SevenNet 0.13.0 calculations with SevenNet-l3i5+D3(BJ) supplied the densities of the 11 crystals that contain tellurium tabulated below. The mean atomic mass is not a calculated result. It follows from the chemical formula.

| crystal | mean atomic mass (u) | density (g/cm³) |
|---|---|---|
| In2CdTe4 (I-4) | 122 | 5.83 |
| Bi2Sb2Te3Se3 (C2/m) | 128 | 7.09 |
| ZnCdTe2 (R3m) | 108 | 5.73 |
| Mg5CdTe6 (Cm) | 83 | 4.16 |
| Cd3TeSe2 (Cmc2_1) | 104 | 5.63 |
| ZnCd2Te3 (P3m1) | 112 | 5.73 |
| Ga2In2TeSe3 (P3m1) | 92 | 5.35 |
| Ga8Te3Se3S2 (Pm) | 78 | 4.94 |
| ReTeS (F-43m) | 115 | 9.19 |
| CaIn2Te4 (I-4) | 111 | 5.39 |
| BiSb5Te9 (Cm) | 131 | 6.85 |

The mean atomic mass and the density mostly rise together in this table. BiSb5Te9 runs against this tendency: its mean atomic mass of 131 u is higher than that of ReTeS (115 u), yet its density, 6.85 g/cm³, is lower than the 9.19 g/cm³ of ReTeS.

With more room per atom (31.758 Å³ compared with 20.838 Å³ for ReTeS), BiSb5Te9 is less dense even though its atoms are heavier. Density is the mean atomic mass divided by the volume per atom, and here the volume wins. Of the crystals listed, ReTeS has the highest density, 9.19 g/cm³, and Mg5CdTe6 the lowest, 4.16 g/cm³.